## A table of density of states at the Fermi level and mean nearest-neighbour distance for crystals that contain zinc

This table collects calculated values for 15 crystals that contain zinc. The properties shown are density of states at the Fermi level and mean nearest-neighbour distance, and every value comes from PBE calculations in Quantum ESPRESSO.

```
crystal,structure,DOS at the Fermi level (states/eV per atom),mean nearest-neighbour distance (Å)
ZnCuH3,cubic perovskite,0.22,1.905
ZnAgH3,cubic perovskite,0.13,1.982
TaZnB4,Pmmm,0.18,1.990
ZnInH3,cubic perovskite,0.16,2.093
Sc2Zn2P2C,P-6m2,0.20,2.258
La2ZnNiS6,R-3,0.41,2.447
ZnAlCuP2,Pmmm,0.40,2.449
ZnAlCuAs2,Pmmm,0.45,2.566
ZnCrAlFe,P4mm,0.58,2.568
ZnCrGaFe,P4mm,0.46,2.578
La2ZnNiSe6,R-3,0.55,2.593
ZnCrInFe,P4mm,0.49,2.660
ZnAlCuSb2,Pmmm,0.44,2.693
ZnAlCuBi2,Pmmm,0.46,2.758
ScZn3Ag4,Im-3m,0.51,2.823
```

There is a tendency in the table: where the density of states at the Fermi level is higher, the mean nearest-neighbour distance is usually larger as well. It is a tendency, not a strict law, so some crystals may not follow it. One exception is given by ZnCrAlFe and ZnAlCuBi2, with values of density of states at the Fermi level of 0.58 states/eV per atom and 0.46 states/eV per atom and values of mean nearest-neighbour distance of 2.568 Å and 2.758 Å. Here the crystal with the higher density of states at the Fermi level, ZnCrAlFe, has the smaller mean nearest-neighbour distance. Likewise, ZnCuH3 and ZnInH3 do not fit the tendency. The density of states at the Fermi level of ZnCuH3 (0.22 states/eV per atom) is higher than that of ZnInH3 (0.16 states/eV per atom), while the mean nearest-neighbour distance of ZnCuH3 (1.905 Å) is smaller than the mean nearest-neighbour distance of ZnInH3 (2.093 Å). The crystal with the highest density of states at the Fermi level is ZnCrAlFe (0.58 states/eV per atom), and the one with the lowest density of states at the Fermi level is ZnAgH3 (0.13 states/eV per atom). Taking the mean density of states at the Fermi level over the 3 crystals that contain hydrogen gives 0.17 states/eV per atom. For the remaining crystals, the mean is 0.43 states/eV per atom. Consider the series ZnCrAlFe 0.58 states/eV per atom, ZnCrGaFe 0.46 states/eV per atom, ZnCrInFe 0.49 states/eV per atom. Only one element changes here, each time to the next one down the same group. The density of states at the Fermi level does not move steadily in one direction along the series.